Debye temperature, bulk modulus and shear modulus across crystals of space group Amm2

The following table gathers the Debye temperature, bulk modulus and shear modulus of 7 crystals of space group Amm2. All values come from calculations with SevenNet-l3i5, carried out in SevenNet.

| crystal | elastic Debye temperature (K) | bulk modulus (GPa) | shear modulus (GPa) |
|---|---|---|---|
| ZrHf2NbO8 | 346.5 | 167.3 | 44 |
| TiNbAl4 | 414.2 | 121.4 | 42 |
| KZr2AlO6 | 352.0 | 63.6 | 24 |
| Al4SbP3 | 396.4 | 66.2 | 34 |
| Cu4Au3PdSn4 | 166.7 | 94.7 | 18 |
| Ba2SrZr3O9 | 442.3 | 145.3 | 61 |
| RuWO5 | 452.0 | 177.0 | 67 |

Of the crystals in the table, RuWO5 has the highest bulk modulus, 177.0 GPa, and KZr2AlO6 the lowest, 63.6 GPa. On the whole, crystals with a higher shear modulus also tend to have a higher bulk modulus, although the trend is not without exceptions. The tendency does not hold for KZr2AlO6 and Cu4Au3PdSn4. With a higher shear modulus (24 GPa against 18 GPa), KZr2AlO6 still has a lower bulk modulus (63.6 GPa against 94.7 GPa).